**Lattice parameter b and minimum optical phonon frequency of crystals of space group Immm that contain copper, calculated values**

The table below lists the lattice parameter b and minimum optical phonon frequency of 6 crystals of space group Immm that contain copper. I calculated all values with EAM in LAMMPS.

```
crystal   b (Å)  min. optical phonon at Γ (cm⁻¹)
Co2Ni2Cu  3.551                            103.3
Co2Cu3    3.578                             94.9
Co2NiCu2  3.580                            100.6
Ni2Cu3    3.617                             92.9
Fe2NiCu2  3.648                             72.4
AlCu2Ag2  3.892                             55.1
```

The minimum optical phonon frequency and the lattice parameter b tend to move in opposite directions: where the minimum optical phonon frequency is higher, the lattice parameter b is mostly smaller. One counterexample is Co2NiCu2 compared with Co2Cu3. Its minimum optical phonon frequency is higher (100.6 cm⁻¹ versus 94.9 cm⁻¹), while its lattice parameter b is larger (3.580 Å versus 3.578 Å).